**Films that contain germanium: ionisation energy, minimum direct gap and electron affinity**

The table lists the ionisation energy, minimum direct gap and electron affinity of 9 films that contain germanium, calculated with PW91 in VASP 6.6.1. All structures used here had previously been relaxed with PBE.

```
crystal         crystal structure              film  ionisation energy (eV)  minimum direct gap (eV)  electron affinity (eV)
Mg2Ge(111)           antifluorite            14.8 Å                    3.31                      0.7                    2.85
SiGe5(100)                   Imm2   8.1 Å, H-capped                    4.60                      1.2                    3.58
GeSn(110)             zinc blende   4.4 Å, H-capped                    5.00                      1.7                    3.60
SiGe3(10-10)               P6_3mc  10.4 Å, H-capped                    4.50                      0.8                    3.72
SnGeSiC(11-20)               P3m1             7.5 Å                    4.59                      0.2                    4.43
Si3GeC2(100)                   C2            10.2 Å                    4.86                      0.2                    4.64
GeSe2(010)                   Fdd2            22.1 Å                    5.78                      1.1                    4.73
SiGeO4(100)                  Cmmm            15.3 Å                    8.02                      2.5                    5.51
GeO2(001)                P4_12_12             7.3 Å                    8.13                      1.9                    6.20
```

Crystals with a larger electron affinity mostly also have a higher ionisation energy. The trend is broken by SiGe3(10-10) and SiGe5(100). With 3.72 eV, SiGe3(10-10) has a larger electron affinity than SiGe5(100) with 3.58 eV, but the ionisation energy of SiGe3(10-10) (4.50 eV) is lower than that of SiGe5(100) (4.60 eV). The ionisation energy ranges from 3.31 eV for Mg2Ge(111) to 8.13 eV for GeO2(001).